The mean nearest-neighbour distance and Poisson's ratio of crystals that contain oxygen

Calculated values of the mean nearest-neighbour distance and Poisson's ratio are given below for 9 crystals that contain oxygen. They were obtained with PBEsol, using VASP 6.6.1.

| crystal | mean nearest-neighbour distance (Å) | Poisson's ratio |
|---|---|---|
| BaMgAg2P2O8 (P-3m1) | 1.79 | 0.34 |
| TiGeN2O (Cc) | 1.80 | 0.30 |
| LiNbO3 (R3c) | 1.92 | 0.26 |
| RuO2 (Pa-3) | 1.97 | 0.28 |
| BaNaNbSnO6 (F-43m) | 2.16 | 0.26 |
| NaSr2AuO4 (P4/mmm) | 2.19 | 0.27 |
| Ba2YTaO6 (Fm-3m) | 2.21 | 0.26 |
| CsO (P6_3/mmc) | 2.28 | 0.42 |
| YBiO3 (P-3m1) | 2.32 | 0.37 |

The mean nearest-neighbour distance and the Poisson's ratio do not appear to be related in any clear way for the crystals listed here.